Mean nearest-neighbour distance and surface energy for a set of films with (10-10) faces that contain arsenic

This table lists 7 films with (10-10) faces that contain arsenic with their mean nearest-neighbour distance and surface energy. All values were calculated with SevenNet-l3i5 in SevenNet 0.13.0.

```
crystal            crystal structure    film  mean nearest-neighbour distance (Å)  surface energy (J/m²)
CoNiAs2(10-10)                 P-3m1   9.4 Å                                2.354                  0.871
AlAs(10-10)                 wurtzite   7.0 Å                                2.421                  0.613
GaAs(10-10)                 wurtzite  10.4 Å                                2.443                  0.468
Ga5InAs6(10-10)                 P31m  12.1 Å                                2.474                  0.466
In6SbAs3P2(10-10)               P31m   6.4 Å                                2.608                  0.478
AlInAs2(10-10)                 P-3m1  13.3 Å                                2.636                  0.417
InAs(10-10)                 wurtzite   3.7 Å                                2.698                  0.367
```

Of all entries, CoNiAs2(10-10) has the highest surface energy (0.871 J/m²) and InAs(10-10) the lowest (0.367 J/m²). A higher surface energy usually comes with a smaller mean nearest-neighbour distance in this table, with some exceptions. For In6SbAs3P2(10-10) and GaAs(10-10) the tendency is reversed: surface energy 0.478 J/m² against 0.468 J/m², mean nearest-neighbour distance 2.608 Å against 2.443 Å, so In6SbAs3P2(10-10) has the higher surface energy but the larger mean nearest-neighbour distance. Of the entries, 4 contain indium. Their mean surface energy is 0.432 J/m², while the remaining crystals average 0.651 J/m².